Mean nearest-neighbour distance and surface energy of films with (010) faces that contain tellurium

For 12 films with (010) faces that contain tellurium, mean nearest-neighbour distance and surface energy were calculated with r2SCAN using VASP. The results are listed below.

```
crystal          crystal structure    film  mean nearest-neighbour distance (Å)  surface energy (J/m²)
GeSnSb2Te5(010)                 Cm   9.3 Å                                2.854                  0.214
PbTe(010)                NiAs type  15.5 Å                                3.151                  0.289
Pb3TeSe2(010)                 C2/c  13.2 Å                                2.925                  0.292
ZnHg2Te3(010)                 Imm2  13.8 Å                                2.702                  0.157
Ge6TeSe5(010)                   Cm   5.9 Å                                2.440                  0.318
MgCdHgTe3(010)                Imm2   6.9 Å                                2.779                  0.290
ZnCdHgTe3(010)                Imm2   6.7 Å                                2.714                  0.259
Ag4TeSe(010)                    Pc   8.7 Å                                2.642                  0.410
Cd4TeSeS2(010)                  Cm  10.7 Å                                2.567                  0.297
Zn2BeTeS2(010)                Imm2   5.9 Å                                2.275                  0.510
GeSnTe2(010)                    Cm  12.9 Å                                2.827                  0.251
Zn5TeSeS3(010)                Imm2   7.9 Å                                2.342                  0.413
```

At the top of the mean nearest-neighbour distance range is PbTe(010) with 3.151 Å. At the bottom is Zn2BeTeS2(010) with 2.275 Å. The table shows a tendency for mean nearest-neighbour distance to be smaller where surface energy is higher. Pb3TeSe2(010) and ZnHg2Te3(010) run against this tendency. Pb3TeSe2(010) has the higher surface energy, 0.292 J/m² against 0.157 J/m², yet its mean nearest-neighbour distance is larger: 2.925 Å against 2.702 Å.